Calculations with LDA in GPAW give the band gaps of the 10 crystals of space group Pmm2 that contain selenium shown in the table. The geometries used here come from an earlier relaxation with r2SCAN. The mean atomic mass column is derived from the formula of each crystal, not calculated. Calculations of this kind do not show whether all of these crystals can be made. Some of them exist only on paper.

| crystal | mean atomic mass (u) | band gap (eV) |
|---|---|---|
| MgCdSeS | 61.94 | 1.40 |
| Be3HgSe2S2 | 56.21 | 1.35 |
| Zn3CdSe4 | 78.05 | 0.74 |
| Zn3HgSe2S2 | 77.35 | 0.51 |
| SnPb3Se2S2 | 120.30 | 0.39 |
| Cd4Te3Se | 113.93 | 0.25 |
| CdHgTeSe | 129.89 | 0.00 |
| Nb2SeS | 74.21 | 0.00 |
| AlCd2AgSe4 | 84.44 | 0.00 |
| HgPbTeSe | 153.59 | 0.00 |

A higher mean atomic mass mostly goes with a smaller band gap in this table. An exception: SnPb3Se2S2 has a higher mean atomic mass than Nb2SeS (120.30 u and 74.21 u), but the band gap of SnPb3Se2S2, 0.39 eV, is larger than that of Nb2SeS, 0.00 eV. The 3 crystals that contain tellurium have a mean band gap of 0.08 eV. The others have a mean of 0.63 eV.